# Computed outward shift of the neighbours and maximum shift of a host atom for point defects in crystals that contain nitrogen

Listed below are 8 point defects in crystals that contain nitrogen with their outward shift of the neighbours and maximum shift of a host atom, each worked out in GPAW with PBE.

| crystal | crystal structure | defect | mean outward shift of neighbours (Å) | max. shift of a host atom (Å) |
|---|---|---|---|---|
| SiGe5N8 | Pm | N vacancy (site 4 of 8), cell of 27 atoms | -0.10 | 0.124 |
| Ge2N2O | Cmc2_1 | N vacancy, cell of 29 atoms | -0.10 | 0.270 |
| Si5GeN8 | Pm | N vacancy (site 2 of 8), cell of 27 atoms | -0.08 | 0.199 |
| Zr6CN3 | R3 | N vacancy (site 2 of 3), cell of 29 atoms | 0.07 | 0.079 |
| AlN | I4/mmm | Al vacancy, −2% biaxial strain in the (001) plane, cell of 31 atoms | 0.08 | 0.110 |
| Si2GeN4 | Pm | Ge-on-Si antisite (site 1 of 4), cell of 28 atoms | 0.08 | 0.088 |
| Ge2SiN4 | I-42d | Ge-on-Si antisite, cell of 28 atoms | 0.10 | 0.101 |
| Si4GeSnN8 | Pm | Si vacancy (site 1 of 4), cell of 27 atoms | 0.11 | 0.325 |

Looking down the maximum shift of a host atom column, the largest value belongs to the Si vacancy in Si4GeSnN8 (0.325 Å) and the smallest to the N vacancy in Zr6CN3 (0.079 Å). For these crystals, the outward shift of the neighbours and the maximum shift of a host atom appear to vary independently of each other.